The table lists the Debye temperature, Poisson's ratio and density of 16 crystals of space group Cm, calculated with GFN1-xTB in tblite.

| crystal | elastic Debye temperature (K) | Poisson's ratio | density (g/cm³) |
|---|---|---|---|
| ScGa5N6 | 396.1 | 0.3264 | 5.4 |
| Al2Ga2SbAs3 | 263.2 | 0.3227 | 4.7 |
| AlGa3SbAs2P | 277.6 | 0.3084 | 4.6 |
| Si8Ge3Sn | 380.5 | 0.3029 | 3.3 |
| Si6Ge5Sn | 351.2 | 0.3006 | 3.8 |
| Ga4In2As3P3 | 293.6 | 0.2987 | 4.8 |
| AlGa6Sb2As5 | 261.1 | 0.2969 | 5.1 |
| Si5Ge5Sn2 | 322.7 | 0.2964 | 4.2 |
| Al2AsP | 391.1 | 0.2931 | 3.1 |
| Al2Ga4SbAs2P3 | 322.8 | 0.2869 | 4.1 |
| AlGa6As5P2 | 299.9 | 0.2785 | 4.5 |
| Si9Ge5 | 421.2 | 0.2771 | 3.2 |
| Ga2AsP | 318.8 | 0.2762 | 4.4 |
| Al2GaAsP2 | 388.8 | 0.2761 | 3.3 |
| Al4Ga2AsP5 | 412.1 | 0.2665 | 3.0 |
| B4P3N | 1024.0 | 0.2035 | 3.0 |

The Debye temperature and the density broadly move in opposite directions across the table. The trend does not hold for ScGa5N6 against Si5Ge5Sn2. Although ScGa5N6 has a higher Debye temperature, 396.1 K compared with 322.7 K, its density of 5.4 g/cm³ is higher than the 4.2 g/cm³ of Si5Ge5Sn2. The Debye temperature hardly separates ScGa5N6 (396.1 K) from Al2GaAsP2 (388.8 K). Their densities, 5.4 g/cm³ and 3.3 g/cm³, differ distinctly.